Crystals of space group P6_3/mmc and their Poisson's ratio, minimum direct gap and shear modulus

For each of 8 crystals of space group P6_3/mmc, the Poisson's ratio, minimum direct gap and shear modulus were calculated using PBEsol as implemented in Quantum ESPRESSO, and the results are collected in the following table.

\begin{tabular}{lrrr}
\hline
crystal & Poisson's ratio & minimum direct gap (eV) & shear modulus (GPa) \\
\hline
Li3P & 0.1637 & 2.1 & 35 \\
Li3As & 0.1642 & 1.8 & 31 \\
KLiTe & 0.2107 & 2.4 & 14 \\
Li3N & 0.2177 & 2.1 & 48 \\
LiTaO2 & 0.2271 & 1.9 & 115 \\
LiH & 0.2320 & 2.8 & 20 \\
AlInO3 & 0.3000 & 2.7 & 91 \\
CsF & 0.3937 & 4.7 & 5 \\
\hline
\end{tabular}

Crystals with a larger minimum direct gap generally also have a higher Poisson's ratio, although the trend is not without exceptions. KLiTe and LiTaO2 depart from this trend: KLiTe has the larger minimum direct gap (2.4 eV against 1.9 eV), yet its Poisson's ratio is lower (0.2107 against 0.2271). The Poisson's ratio neither rises nor falls consistently on going down the group in the series Li3N 0.2177, Li3P 0.1637, Li3As 0.1642.